## Table of films with (11-20) faces: surface energy, mean nearest-neighbour distance, work function and density of states near the Fermi level

Below, the surface energy, mean nearest-neighbour distance, work function and density of states near the Fermi level of 9 films with (11-20) faces are shown. These values were obtained from PBEsol calculations in GPAW.

| crystal | crystal structure | film | surface energy (J/m²) | mean nearest-neighbour distance (Å) | work function (eV) | DOS within 0.2 eV of the Fermi level (states/eV per atom) |
|---|---|---|---|---|---|---|
| MnCoGe(11-20) | P6_3/mmc | 8.0 Å | 1.954 | 2.390 | 4.759 | 0.9 |
| MgBi(11-20) | WC type | 9.1 Å | 0.306 | 3.007 | 3.715 | 0.3 |
| PtTe2(11-20) | CdI2 type | 4.1 Å | 0.716 | 2.548 | 4.235 | 0.6 |
| Cu2Ag(11-20) | P-3m1 | 5.4 Å | 1.428 | 2.481 | 4.402 | 0.4 |
| CoCu2(11-20) | CdI2 type | 6.2 Å | 2.186 | 2.398 | 4.553 | 0.9 |
| ZrHf(11-20) | WC type | 11.1 Å | 1.946 | 3.021 | 3.157 | 1.0 |
| Si3Ge2C(11-20) | P3m1 | 7.3 Å | 0.709 | 2.142 | 4.687 | 0.2 |
| Ga3InC3(11-20) | P-6m2 | 5.2 Å | 1.572 | 2.019 | 4.373 | 0.4 |
| Al3NiCu(11-20) | P3m1 | 4.1 Å | 1.575 | 2.424 | 4.691 | 0.5 |

The work function and the mean nearest-neighbour distance tend to move in opposite directions. A larger work function is mostly found with a smaller mean nearest-neighbour distance. Al3NiCu(11-20) is an exception. Its work function is larger than that of Ga3InC3(11-20) (4.691 eV against 4.373 eV). Yet its mean nearest-neighbour distance, 2.424 Å, is larger than that of Ga3InC3(11-20), 2.019 Å. Of all entries, the mean nearest-neighbour distance of ZrHf(11-20) is largest (3.021 Å). That of Ga3InC3(11-20) is smallest (2.019 Å).